## Outward shift of the neighbours and maximum shift of a host atom for a set of aluminium vacancies

Listed below are 8 aluminium vacancies. For each, the outward shift of the neighbours and maximum shift of a host atom were obtained by calculation with PBEsol in VASP.

| crystal | crystal structure | defect | mean outward shift of neighbours (Å) | max. shift of a host atom (Å) |
|---|---|---|---|---|
| Al3In2As5 | R3m | Al vacancy (site 1 of 3), cell of 29 atoms | -0.55 | 2.01 |
| Al5GaAs6 | Pmm2 | Al vacancy (site 3 of 3), cell of 23 atoms | -0.25 | 0.35 |
| MgAl2Se2S2 | I4_1md | Al vacancy, cell of 27 atoms | 0.10 | 0.30 |
| Al5Co2Cu2Pt | P4mm | Al vacancy (site 1 of 5), cell of 39 atoms | -0.07 | 0.21 |
| Al6InAs2P5 | Imm2 | Al vacancy (site 2 of 6), cell of 27 atoms | -0.12 | 0.19 |
| Al4C3 | R-3m | Al vacancy (site 1 of 2), cell of 27 atoms | 0.12 | 0.14 |
| Sc3AlN4 | R-3m | Al vacancy, cell of 31 atoms | 0.12 | 0.12 |
| YAl3 | P6_3/mmc | Al vacancy, cell of 23 atoms | -0.01 | 0.05 |

A mean outward shift of the neighbours of -0.31 Å is found for the 3 crystals that contain arsenic, and one of 0.05 Å for the rest. Crystals with a larger outward shift of the neighbours tend to have a smaller maximum shift of a host atom. An exception is the Al vacancy in MgAl2Se2S2 compared with the Al vacancy in Al6InAs2P5. Although the Al vacancy in MgAl2Se2S2 has the larger outward shift of the neighbours, 0.10 Å against -0.12 Å, its maximum shift of a host atom of 0.30 Å is larger than the 0.19 Å of the Al vacancy in Al6InAs2P5. The tendency is also violated by the Al vacancy in Al4C3 relative to the Al vacancy in YAl3. With 0.12 Å, the outward shift of the neighbours of the Al vacancy in Al4C3 is larger than the -0.01 Å of the Al vacancy in YAl3, whereas the maximum shift of a host atom of the Al vacancy in Al4C3 is larger, at 0.14 Å against 0.05 Å.